**Computed lattice parameter c and volume per atom across crystals of the NiAs type**

The table below lists the lattice parameter c and volume per atom of 8 crystals of the NiAs type, all calculated with MACE-MPA-0 in MACE.

```
crystal   c (Å)  volume per atom (Å³)
YTe      7.7349                29.780
ThSi     7.6803                27.870
DyBi     7.5949                32.476
MoC      5.7183                10.308
FeAs     5.0315                14.263
CoS      5.0258                12.333
CoAs     5.0248                13.865
GaN      5.0179                 9.685
```

On the whole, a larger volume per atom goes with a larger lattice parameter c in this table. For CoAs and MoC the tendency does not hold. With 13.865 Å³, the volume per atom of CoAs is larger than the 10.308 Å³ of MoC, yet its lattice parameter c, 5.0248 Å, is smaller than 5.7183 Å. The volume per atom spans from 9.685 Å³ for GaN up to 32.476 Å³ for DyBi.